### Heat capacity at 300 K, density and lattice parameter c for a set of crystals with the hcp structure

The heat capacity at 300 K, density and lattice parameter c listed here for 12 crystals with the hcp structure are calculated values. We obtained them with PET-OMAD-S in UPET 0.3.1.

| crystal | isobaric heat capacity at 300 K (J/(K·mol of atoms)) | density (g/cm³) | c (Å) |
|---|---|---|---|
| Pb | 27.19 | 11.470 | 5.74 |
| Mg | 24.44 | 1.801 | 5.15 |
| Sc | 23.98 | 3.159 | 5.08 |
| Tc | 24.07 | 11.617 | 4.36 |
| Sr | 25.24 | 2.792 | 6.85 |
| Ti | 23.33 | 4.755 | 4.58 |
| Lu | 24.80 | 10.742 | 5.45 |
| Hf | 24.69 | 13.649 | 4.99 |
| Re | 24.47 | 21.237 | 4.44 |
| Os | 23.66 | 22.766 | 4.31 |
| Ag | 24.76 | 10.764 | 4.72 |
| Na | 25.72 | 1.048 | 6.06 |

As a rule, the lattice parameter c is smaller where the density is higher. This is a tendency, not a strict law. Pb and Sc go against this tendency. Pb has the higher density of the two (11.470 g/cm³ against 3.159 g/cm³), yet its lattice parameter c (5.74 Å) is larger than that of Sc (5.08 Å). The same happens for Hf and Ti. Although Hf has a higher density (13.649 g/cm³, against 4.755 g/cm³ for Ti), its lattice parameter c is larger, at 4.99 Å compared with 4.58 Å. Of the crystals listed, Os has the highest density (22.766 g/cm³) and Na the lowest (1.048 g/cm³).